Calculated values of volume per atom and density for crystals of space group I4/mcm

We calculated the volume per atom and density of 20 crystals of space group I4/mcm with PET-MAD-S 1.6, running UPET 0.3.1, and the values are set out in the table below.

| crystal | volume per atom (Å³) | density (g/cm³) |
|---|---|---|
| KSn2Cl5 | 28.13 | 3.3 |
| Ta2Co | 15.30 | 15.2 |
| PdPb2 | 23.56 | 12.2 |
| RbN3 | 32.12 | 1.6 |
| Mo5SiB2 | 12.62 | 8.7 |
| InTlS2 | 26.15 | 6.1 |
| Ti2Rh | 16.25 | 6.8 |
| Ta5Si3 | 15.75 | 13.0 |
| Li2Au | 17.63 | 6.6 |
| ZnIn2 | 21.86 | 7.5 |
| CsPbCl3 | 35.57 | 4.2 |
| KAlTe2 | 32.47 | 4.1 |
| Mo5Ge3 | 15.01 | 9.7 |
| RuSn2 | 19.51 | 9.6 |
| InS | 25.58 | 4.8 |
| AlTlF4 | 13.69 | 6.2 |
| Zr2Rh | 19.92 | 7.9 |
| CsN3 | 34.91 | 2.1 |
| Ta5Ge3 | 16.51 | 14.1 |
| Th2Cu | 25.64 | 11.4 |

The largest volume per atom in the table was that of CsPbCl3, 35.57 Å³, and the smallest was that of Mo5SiB2, 12.62 Å³. As a tendency, the density decreased across the table as the volume per atom increased. An exception was found in PdPb2 and AlTlF4. Although the volume per atom was larger for PdPb2 (23.56 Å³) than for AlTlF4 (13.69 Å³), the density of PdPb2 was higher: 12.2 g/cm³ against 6.2 g/cm³. The larger volume per atom of PdPb2 did not make it the less dense crystal. Its atoms had a mean mass of 173.6 u, while those of AlTlF4 had 51.2 u, and this difference in mass more than made up for the difference in volume. Crystals that contain tantalum, of which there were 3, had a mean volume per atom of 15.85 Å³, compared with 23.57 Å³ for all others. Although InS and Th2Cu hardly differed in volume per atom (25.58 Å³ against 25.64 Å³), they differed clearly in density, which was 4.8 g/cm³ for InS and 11.4 g/cm³ for Th2Cu.